Crystals that contain oxygen: elastic constant C12, elastic constant C13, elastic constant C33 and band gap

The table lists the elastic constant C12, elastic constant C13, elastic constant C33 and band gap of 6 crystals that contain oxygen, calculated with rVV10 in VASP 6.6.1.

| crystal | C12 (GPa) | C13 (GPa) | C33 (GPa) | band gap (eV) |
|---|---|---|---|---|
| MgSnO2 (P4mm) | 76 | 9 | 18 | 1.50 |
| TiSnPb2O6 (P4mm) | 102 | 70 | 51 | 1.12 |
| NiH2O2 (P-3m1) | 70 | 31 | 73 | 1.13 |
| FeH2O2 (P-3m1) | 38 | 33 | 75 | 0.24 |
| SnO2 (I4_1/amd) | 66 | 105 | 183 | 1.01 |
| HfO2 (I4_1/amd) | 99 | 138 | 218 | 4.37 |

The band gap ranges from 0.24 eV for FeH2O2 to 4.37 eV for HfO2. Crystals with a larger band gap tend to have a higher elastic constant C12. MgSnO2 and TiSnPb2O6 run against this tendency. Although the band gap of MgSnO2 is larger, 1.50 eV as against 1.12 eV, its elastic constant C12 (76 GPa) is lower than that of TiSnPb2O6 (102 GPa). Although the band gap of TiSnPb2O6 (1.12 eV) is close to that of NiH2O2 (1.13 eV), the elastic constant C12 of TiSnPb2O6 is 102 GPa, clearly different from the 70 GPa of NiH2O2.